# Mean nearest-neighbour distance, bulk modulus, formation energy and shear modulus of crystals of space group C2

We calculated the mean nearest-neighbour distance, bulk modulus, formation energy and shear modulus of 8 crystals of space group C2. The method was MACE-MPA-0. The program was MACE 0.3.16. The results are collected in the table below.

| crystal | mean nearest-neighbour distance (Å) | bulk modulus (GPa) | formation energy (eV/atom) | shear modulus (GPa) |
|---|---|---|---|---|
| ZrHf2CN2 | 2.2611 | 282.20 | −1.588 | 176.01 |
| Si2GeCO8 | 1.5481 | 33.65 | −2.119 | 41.55 |
| Al5Sb2AsP2 | 2.4478 | 73.09 | −0.383 | 34.52 |
| Si3C2O10 | 1.4898 | 29.54 | −2.129 | 26.01 |
| MgZn4CdS6 | 2.3817 | 64.55 | −0.880 | 25.82 |
| Rb2NaTi2AgO6 | 2.1110 | 59.24 | −2.333 | 19.98 |
| Al2In6Sb5As3 | 2.6485 | 45.45 | −0.176 | 19.37 |
| Ge5Sn2Pb3 | 2.6916 | 34.56 | 0.162 | 14.07 |

Let us start with the formation energy. Ge5Sn2Pb3 has the highest formation energy in the table, at 0.162 eV/atom. Rb2NaTi2AgO6 has the lowest, at −2.333 eV/atom. The formation energy and the mean nearest-neighbour distance tend to move together. Where the formation energy is higher, the mean nearest-neighbour distance is usually larger too. A few crystals may not follow this.

Not every crystal follows this trend. Compare Si2GeCO8 with Rb2NaTi2AgO6. Si2GeCO8 has the higher formation energy of the two, −2.119 eV/atom against −2.333 eV/atom. Yet its mean nearest-neighbour distance is smaller, 1.5481 Å against 2.1110 Å. The table contains 3 crystals that contain oxygen. For these, the mean formation energy comes to −2.194 eV/atom. For all others it comes to −0.573 eV/atom.